**Table of change in volume per atom, substitution energy and distance to the site's neighbours for point defects in crystals that contain selenium**

For 13 point defects in crystals that contain selenium, we calculated the change in volume per atom, substitution energy and distance to the site's neighbours with MACE-MPA-0+D3(BJ), using MACE 0.3.16, and gathered the results in the table.

```
crystal     crystal structure                      defect  change in volume (%)  substitution energy (eV)  mean distance to neighbours (Å)
CdCu2GeSe4              I-42m  Sb-doped, cell of 32 atoms                   1.1                      1.26                             2.59
GaIn2Se3                   P1  Sn-doped, cell of 36 atoms                   0.3                      0.43                             2.65
Hf2Se3S                  P3m1  Bi-doped, cell of 24 atoms                   4.1                      4.08                             2.83
GaSe                 P6_3/mmc  Zn-doped, cell of 32 atoms                   1.0                      0.55                             2.46
Cd3TeSe2                 P3m1   S-doped, cell of 54 atoms                  -0.5                     -0.09                             2.60
WSe2                 P6_3/mmc   S-doped, cell of 24 atoms                  -0.4                     -0.52                             2.46
Ga4TeSe3                 P3m1  Br-doped, cell of 32 atoms                  -0.8                     -0.77                             2.58
In2CdSe4                P-42m   S-doped, cell of 28 atoms                  -0.7                     -0.14                             2.52
In2TeSe                P6_3mc  Sn-doped, cell of 32 atoms                  -0.7                      0.23                             2.81
MoSe2                P6_3/mmc  Ge-doped, cell of 24 atoms                   1.5                      3.71                             2.61
W2Mo2Se5S3               P3m1  Cr-doped, cell of 36 atoms                   0.0                      1.15                             2.39
Mo2Se3S                  P3m1   P-doped, cell of 24 atoms                  -0.4                      1.61                             2.40
Hf2SnSe3S3               P3m1  Al-doped, cell of 36 atoms                  -3.3                     -0.88                             2.48
```

No crystal in the table exceeds the change in volume per atom of Bi-doped Hf2Se3S, at 4.1 %, and none falls below that of Al-doped Hf2SnSe3S3, at -3.3 %. Look down the table and a trend appears: crystals whose substitution energy is higher usually have a change in volume per atom that is larger. Compare Sn-doped In2TeSe with S-doped WSe2. Sn-doped In2TeSe has a higher substitution energy, 0.23 eV against -0.52 eV, and still its change in volume per atom, at -0.7 %, is smaller than that of S-doped WSe2, at -0.4 %.

For these defects, which are neutral, the energies are given for atoms exchanged with the pure elements.